Band gaps of crystals that contain oxygen

I ran HSE06@PBE calculations in GPAW 26.7.0 for 8 crystals that contain oxygen and collected their band gaps in the table below. Structural relaxation was done separately, with r2SCAN+D3(BJ), before the calculations reported here. Mean atomic masses are taken from the formulas, not from the calculations.

| crystal | band gap (eV) | mean atomic mass (u) |
|---|---|---|
| SnO (Pmn2_1) | 2.077 | 67.35 |
| ZnO (rock salt) | 2.772 | 40.69 |
| SnO2 (CdI2 type) | 3.542 | 50.24 |
| BiIO (Pnma) | 2.823 | 117.29 |
| CdMoTeO6 (P-42_1m) | 4.594 | 47.99 |
| As2O3 (Fdd2) | 4.584 | 39.57 |
| H2O (I4_1/amd) | 7.543 | 6.00 |
| NbI2O (C2) | 1.641 | 90.68 |

Band gap and mean atomic mass broadly move in opposite directions. Most crystals with a larger band gap have a lower mean atomic mass. I find that SnO2 and ZnO break the tendency. SnO2 has the larger band gap (3.542 eV to 2.772 eV), while its mean atomic mass, 50.24 u, is higher than that of ZnO, 40.69 u. A close match in band gap does not mean a close match in mean atomic mass. ZnO (2.772 eV) and BiIO (2.823 eV) show this, with mean atomic masses of 40.69 u and 117.29 u.